Density, band gap and lattice parameter a of crystals of space group P-4m2 that contain arsenic

For 10 crystals of space group P-4m2 that contain arsenic, the density, band gap and lattice parameter a were calculated with r2SCAN+D3(BJ) using GPAW, and the results are collected in the table below. The mean atomic mass listed here requires no calculation beyond averaging the atomic masses in the formula.

| crystal | mean atomic mass (u) | density (g/cm³) | band gap (eV) | a (Å) |
|---|---|---|---|---|
| Ga2AsN | 57.09 | 5.766 | 0.0 | 3.605 |
| Al6AsP5 | 32.64 | 2.618 | 1.8 | 3.884 |
| Ga4AsP3 | 55.84 | 4.449 | 1.8 | 3.894 |
| Ga2AsP | 61.34 | 4.759 | 1.6 | 3.927 |
| Al2AsP | 39.96 | 3.093 | 1.6 | 3.930 |
| GaInAs2 | 83.60 | 5.511 | 0.4 | 4.136 |
| Ga2SbAs | 84.03 | 5.501 | 0.4 | 4.155 |
| Ga2BiAs | 105.84 | 6.577 | 0.0 | 4.224 |
| In2AsP | 83.88 | 5.228 | 0.6 | 4.224 |
| In2BiAs | 128.39 | 6.547 | 0.0 | 4.511 |

The largest lattice parameter a in the table belongs to In2BiAs (4.511 Å). The smallest lattice parameter a belongs to Ga2AsN (3.605 Å). There is a general tendency for the mean atomic mass to be higher where the lattice parameter a is larger, although the pattern is not strict. An exception is Al2AsP compared with Ga2AsN: although the lattice parameter a of Al2AsP is larger (3.930 Å against 3.605 Å), its mean atomic mass is lower (39.96 u against 57.09 u). Along the series Al2AsP 3.930 Å, Ga2AsP 3.927 Å, In2AsP 4.224 Å, in which a single element is replaced by the one below it in the same group, the lattice parameter a neither rises nor falls consistently. If the table is divided according to whether the crystals contain indium, the 3 that do have a mean lattice parameter a of 4.290 Å and the rest 3.946 Å.